## Calculated band gaps of crystals that contain hafnium

Using VASP at the HSE06 level, we obtain the band gaps of 8 crystals that contain hafnium, listed in the table. The crystal structures stem from an earlier relaxation with PBE. We take the mean atomic mass directly from the formula, not from the calculations.

```
crystal    structure  band gap (eV)  mean atomic mass (u)
KScHf2O6        Pmm2            5.2                    54
HfSi2Ge3        P3m1            0.7                    75
ZrHf2TiS8       C222            0.9                    63
HfTi3O8         C2/m            3.4                    38
HfCd2O4         Pbam            2.8                    67
HfTi3O8         Immm            3.4                    38
Hf3SnS8        P-4m2            0.2                    76
HfTiO4         P-4m2            3.9                    48
```

Crystals with a higher mean atomic mass mostly have a smaller band gap. KScHf2O6 departs from this tendency. Its mean atomic mass is higher than that of HfTi3O8 (C2/m) (54 u against 38 u), but its band gap is larger (5.2 eV against 3.4 eV). For the 5 crystals that contain oxygen, the mean band gap is 3.7 eV, compared with 0.6 eV for the rest. KScHf2O6 gives the largest band gap, 5.2 eV. At the other end, Hf3SnS8 gives 0.2 eV.